Here you'll find 9 single layers. For each, the energy above the bulk, mean nearest-neighbour distance and density of states near the Fermi level were calculated with rev-vdW-DF2 in VASP.

```
crystal,energy above the bulk (J/m²),mean nearest-neighbour distance (Å),DOS within 0.2 eV of the Fermi level (states/eV per atom)
ReWMoS6,0.41,2.392,0.53
Nb2PdSe3S3,0.38,2.451,0.19
CrAsSe4,0.42,2.493,0.48
NbSnS4,0.36,2.502,0.47
HfVSe4,0.37,2.559,0.46
TiPtTe2Se2,0.40,2.577,0.35
Ga2GePbTe2,0.25,2.624,0.05
Zr4Te5Se3,0.36,2.775,0.28
HfTe2,0.31,2.884,0.30
```

At 0.53 states/eV per atom, the density of states near the Fermi level of ReWMoS6 is the highest density of states near the Fermi level here. The lowest density of states near the Fermi level is that of Ga2GePbTe2, at 0.05 states/eV per atom. On the whole, a higher density of states near the Fermi level goes along with a higher energy above the bulk in this table.

Not every pair fits. The density of states near the Fermi level of NbSnS4 is higher than that of Nb2PdSe3S3 (0.47 states/eV per atom against 0.19 states/eV per atom), and still the energy above the bulk of NbSnS4 is lower (0.36 J/m² against 0.38 J/m²). The mean density of states near the Fermi level is 0.24 states/eV per atom across the 4 crystals that contain tellurium, compared with 0.43 states/eV per atom across the others.